# Worked example: elastic constant C13, mean nearest-neighbour distance and Debye temperature of crystals that contain lanthanum

The following table contains calculated values of elastic constant C13, mean nearest-neighbour distance and Debye temperature for 9 crystals that contain lanthanum. The calculations were carried out in MACE with MACE-MPA-0.

```
crystal,structure,C13 (GPa),mean nearest-neighbour distance (Å),elastic Debye temperature (K)
LaMoGe3,P6_3/mmc,79.9,2.701,320
La3BiCl4O4,I4mm,45.5,2.617,251
NaLaSn2O6,P4/mmm,99.5,2.196,490
La2AlGaO6,P4/mmm,133.2,2.070,587
LaYAl2O6,R3,83.0,2.023,515
La2YO2,I4/mmm,15.5,2.697,218
LaLuBiSb,R3m,37.8,3.145,197
LaYGa2O6,P4/mmm,124.5,2.096,552
La2ZnSiO6,R-3,102.3,1.969,478
```

For La2AlGaO6, the elastic constant C13 is highest in the table, at 133.2 GPa. For La2YO2, it is lowest, at 15.5 GPa. It can be seen that Debye temperature and elastic constant C13 mostly rise together: the crystals with a higher Debye temperature usually have a higher elastic constant C13. The trend does not hold everywhere. Compared with La2ZnSiO6, LaYAl2O6 has a higher Debye temperature (515 K against 478 K), but its elastic constant C13 is lower (83.0 GPa against 102.3 GPa).